# Ionisation energy, surface energy, electron affinity and minimum direct gap for a set of films with (010) faces that contain phosphorus

In the following table, 12 films with (010) faces that contain phosphorus are compared by their ionisation energy, surface energy, electron affinity and minimum direct gap, each value calculated with PBE in Quantum ESPRESSO.

| crystal | crystal structure | film | ionisation energy (eV) | surface energy (J/m²) | electron affinity (eV) | minimum direct gap (eV) |
|---|---|---|---|---|---|---|
| Al3As2P(010) | Imm2 | 6.0 Å | 5.5 | 0.775 | 5.040 | 0.6 |
| Ga6As5P(010) | Cm | 12.1 Å | 4.9 | 0.575 | 3.941 | 1.0 |
| Al5GaAs4P2(010) | Cm | 12.0 Å | 5.3 | 0.796 | 4.245 | 1.5 |
| Ga4As3P(010) | Cm | 6.0 Å | 5.1 | 0.631 | 4.716 | 0.7 |
| Ga3In2P5(010) | Cm | 4.0 Å | 5.5 | 0.500 | 3.624 | 2.0 |
| AlGa2As2P(010) | Imm2 | 8.0 Å | 5.2 | 0.652 | 4.032 | 1.5 |
| Al3AsP2(010) | Imm2 | 5.9 Å | 5.3 | 0.935 | 5.116 | 0.6 |
| Al2GaAsP2(010) | Imm2 | 3.9 Å | 5.6 | 0.608 | 3.699 | 2.0 |
| GaIn2AsP2(010) | Imm2 | 6.2 Å | 5.0 | 0.614 | 4.604 | 0.8 |
| Ga5AsP4(010) | Cm | 3.9 Å | 5.5 | 0.535 | 3.673 | 2.0 |
| Al2InP3(010) | Imm2 | 12.0 Å | 5.5 | 0.883 | 4.410 | 1.7 |
| Al2GaIn2P5(010) | Cm | 6.0 Å | 5.5 | 0.763 | 4.815 | 0.8 |

- The surface energy spans from 0.500 J/m² for Ga3In2P5(010) up to 0.935 J/m² for Al3AsP2(010).
- A tendency can be seen for the surface energy to be higher in crystals whose electron affinity is larger.
- Ga4As3P(010) and Al5GaAs4P2(010) run against this tendency: the electron affinity of Ga4As3P(010) is larger (4.716 eV against 4.245 eV), yet its surface energy is lower (0.631 J/m² against 0.796 J/m²).
- Taken on their own, the 9 crystals that contain gallium give a mean surface energy of 0.630 J/m², against 0.864 J/m² for the rest.